# Calculated volume per atom and minimum direct gap of crystals of space group Amm2

Given below are volume per atom and minimum direct gap of 12 crystals of space group Amm2, as calculated with PBEsol using VASP 6.6.1.

| crystal | volume per atom (Å³) | minimum direct gap (eV) |
|---|---|---|
| NbAlF8 | 14.223 | 4.31 |
| KYZr2O6 | 13.968 | 4.06 |
| MgHfTiO5 | 12.212 | 3.17 |
| PbZrO3 | 14.476 | 2.83 |
| SrTiO3 | 11.846 | 2.28 |
| KScSn2O6 | 13.311 | 2.04 |
| ZnGeO3 | 14.296 | 1.33 |
| GeSnPb2S6 | 27.455 | 1.17 |
| In2BrCl | 28.980 | 1.07 |
| B4SbP3 | 13.053 | 0.49 |
| Al2B2AsP3 | 16.262 | 0.43 |
| W3MoO12 | 13.928 | 0.34 |

- No clear relation between the volume per atom and the minimum direct gap is seen in this table.
- The minimum direct gap ranges from 0.34 eV for W3MoO12 to 4.31 eV for NbAlF8.
- The volume per atom of KYZr2O6 (13.968 Å³) is close to that of W3MoO12 (13.928 Å³). Their minimum direct gap, however, is 4.06 eV and 0.34 eV respectively.

It is not shown by calculations of this kind that all these crystals can be made. Some have only been described on paper.